Table of Fermi velocity and density of states near the Fermi level, crystals that contain titanium

The table holds calculated Fermi velocity and density of states near the Fermi level of 18 crystals that contain titanium. Method: revPBE. Program: FLEUR. The structures used here come from a relaxation with PBE. That step came first. The mean atomic mass is not a calculated result. It follows from the formula.

```
crystal,structure,mean Fermi velocity (×10⁵ m/s),mean atomic mass (u),DOS within 0.2 eV of the Fermi level (states/eV per atom)
TiCrCN,P4/mmm,3.030,31,0.55
TiTaCo2,P4/mmm,2.706,87,0.85
TiNbSi2,Pmmm,4.511,49,0.60
TiTa3,Cmmm,3.324,148,1.66
TiVGe2,Pmm2,3.939,61,0.67
HfTiCN,P4/mmm,6.702,63,0.29
TiPd,Pmma,2.853,77,1.20
Ti2CN,R-3m,5.864,30,0.34
TiCo,CsCl type,3.577,53,0.85
TiMoC,P3m1,2.001,52,0.61
HfTiSi2,Pmmm,4.366,71,0.51
TiTaSi2,Pmmm,5.004,71,0.55
ZrTiSi2,Pmmm,4.427,49,0.52
Ti2CN,P-3m1,3.756,30,0.42
TiSi,Cmmm,4.322,38,0.59
TiVSi2,Pmmm,3.643,39,0.70
Ti2Ni,antifluorite,1.840,51,1.82
TiSi2,fluorite,3.605,35,1.10
```

The Fermi velocity is highest for HfTiCN (6.702 ×10⁵ m/s) and lowest for Ti2Ni (1.840 ×10⁵ m/s). Where the density of states near the Fermi level is higher, the Fermi velocity is mostly lower.

Compare TiNbSi2 and Ti2CN (P-3m1). For TiNbSi2, the density of states near the Fermi level is 0.60 states/eV per atom, for Ti2CN (P-3m1) it is 0.42 states/eV per atom. So the density of states near the Fermi level of TiNbSi2 is higher. But the Fermi velocity of TiNbSi2, 4.511 ×10⁵ m/s, is higher than that of Ti2CN (P-3m1), 3.756 ×10⁵ m/s. The series TiVSi2 3.643 ×10⁵ m/s, TiNbSi2 4.511 ×10⁵ m/s, TiTaSi2 5.004 ×10⁵ m/s replaces one element by the next one down its group. The Fermi velocity increases at each step. The crystals that contain nitrogen number 4. Their Fermi velocity is 4.838 ×10⁵ m/s on average, against 3.580 ×10⁵ m/s for the others. TiNbSi2 and TiMoC almost match in density of states near the Fermi level (0.60 states/eV per atom, 0.61 states/eV per atom). In Fermi velocity they differ clearly (4.511 ×10⁵ m/s, 2.001 ×10⁵ m/s).